Properties of crystals that contain titanium: maximum zone-centre phonon frequency without LO shift, minimum optical phonon frequency and minimum direct gap

For each of 12 crystals that contain titanium, the table records the maximum zone-centre phonon frequency without LO shift, minimum optical phonon frequency and minimum direct gap as calculated with PBEsol in VASP 6.6.1.

| crystal | structure | max. phonon at Γ, no LO shift (cm⁻¹) | min. optical phonon at Γ (cm⁻¹) | minimum direct gap (eV) |
|---|---|---|---|---|
| TiSnO4 | I4_1/amd | 881.01 | −108 | 2.70 |
| Mg2HfTiO6 | R3 | 684.99 | 168 | 3.83 |
| MgTiIn2S6 | R3 | 343.29 | 69 | 1.06 |
| TiPdGe | half-Heusler | 249.28 | 207 | 1.52 |
| TiSeS | I2_12_12_1 | 419.83 | 53 | 1.43 |
| TiSiSn2O8 | I-4m2 | 917.54 | 74 | 2.14 |
| Cs2TiAg2Te4 | P4_2/mcm | 280.81 | 26 | 1.16 |
| HfTiO4 | Pnc2 | 799.43 | 109 | 3.16 |
| TiHgCO | P3m1 | 674.35 | −44 | 1.85 |
| Ti2GeO6 | C2 | 953.20 | 81 | 3.86 |
| Sr6TiO8 | Fm-3m | 537.43 | 71 | 3.34 |
| TiSi2SnO8 | Immm | 837.67 | 121 | 1.91 |

The minimum direct gap is largest for Ti2GeO6 and smallest for MgTiIn2S6, the two values being 3.86 eV and 1.06 eV. As a rule, though not without exceptions, the crystals whose minimum direct gap is larger also have the higher maximum zone-centre phonon frequency without LO shift.

The tendency does not hold for Mg2HfTiO6 and TiSiSn2O8. With a minimum direct gap of 3.83 eV, Mg2HfTiO6 exceeds TiSiSn2O8 (2.14 eV), while its maximum zone-centre phonon frequency without LO shift of 684.99 cm⁻¹ is lower than the 917.54 cm⁻¹ of TiSiSn2O8. A further exception is found in Sr6TiO8 and TiSi2SnO8. Although the minimum direct gap of Sr6TiO8 is larger, at 3.34 eV compared with 1.91 eV, its maximum zone-centre phonon frequency without LO shift (537.43 cm⁻¹) is lower than that of TiSi2SnO8 (837.67 cm⁻¹). In the table of phonon frequencies, a negative value denotes an imaginary frequency, which indicates that the structure is not stable in this form.